**Calculated maximum shift of a host atom and outward shift of the neighbours of point defects in crystals that contain antimony**

Listed below are 19 point defects in crystals that contain antimony with their maximum shift of a host atom and outward shift of the neighbours. These are calculated values, obtained with PET-OMat-S in UPET 0.3.1.

| crystal | crystal structure | defect | max. shift of a host atom (Å) | mean outward shift of neighbours (Å) |
|---|---|---|---|---|
| AlIn5SbAs3P2 | P1 | P vacancy (next to 4 In), cell of 35 atoms | 0.64 | −0.15 |
| FeNiSb2S2 | Pm | S vacancy (next to 1 Fe, 2 Ni and 1 Sb), cell of 23 atoms | 0.34 | 0.02 |
| GaSb | zinc blende | Sb-on-Ga antisite, cell of 32 atoms | 0.23 | 0.23 |
| Al12SbAs9P2 | Pm | Al vacancy (site 6 of 9), cell of 23 atoms | 0.23 | −0.08 |
| Al2SbP | P3m1 | Sb-on-P antisite, cell of 36 atoms | 0.23 | 0.21 |
| GaIn2SbAs2 | P-3m1 | Sb vacancy, −0.8% biaxial strain in the (0001) plane, cell of 23 atoms | 0.57 | 0.07 |
| BiSbS3 | – | Sb vacancy, sheet, cell of 19 atoms | 0.39 | −0.01 |
| Ga3Sb2As | P3m1 | Sb vacancy (site 1 of 2), cell of 23 atoms | 0.86 | −0.16 |
| TiCoSb | half-Heusler | Ti vacancy, cell of 23 atoms | 0.05 | 0.05 |
| BiSbTe2Se | – | Sb-on-Se antisite (next to 2 Bi and 4 Sb), sheet, cell of 20 atoms | 0.11 | 0.03 |
| AlGa2InSb4 | Pmm2 | Al-on-In antisite, −2.25% biaxial strain in the (100) plane, cell of 32 atoms | 0.13 | −0.12 |
| Sb2Te2Se | – | Te vacancy, sheet, cell of 34 atoms | 0.20 | 0.10 |
| Al5SbAs3P | R3m | Sb-on-P antisite, cell of 40 atoms | 0.22 | 0.18 |
| Ga3In3Sb4P2 | C222 | P vacancy (site 1 of 2), cell of 23 atoms | 0.73 | 0.13 |
| In4Sb3As | P-43m | Sb vacancy, cell of 31 atoms | 0.29 | −0.28 |
| MnBiSbTe4 | – | Te vacancy (next to 3 Sb), sheet, cell of 27 atoms | 0.10 | −0.08 |
| AlGa5Sb2As4 | Cm | As vacancy (site 2 of 4), cell of 23 atoms | 0.70 | −0.11 |
| AlNi2SbO6 | R3 | Al vacancy, cell of 39 atoms | 0.20 | 0.16 |
| ScPdSb | Imm2 | Sb-on-Sc antisite, +0.75% biaxial strain in the (110) plane, cell of 24 atoms | 0.07 | 0.02 |

The outward shift of the neighbours ranges from −0.28 Å for the Sb vacancy in In4Sb3As to 0.23 Å for the Sb-on-Ga antisite in GaSb. There is no evident connection between the outward shift of the neighbours and the maximum shift of a host atom among these crystals. The 7 crystals that contain arsenic have a mean outward shift of the neighbours of −0.08 Å, the others one of 0.06 Å.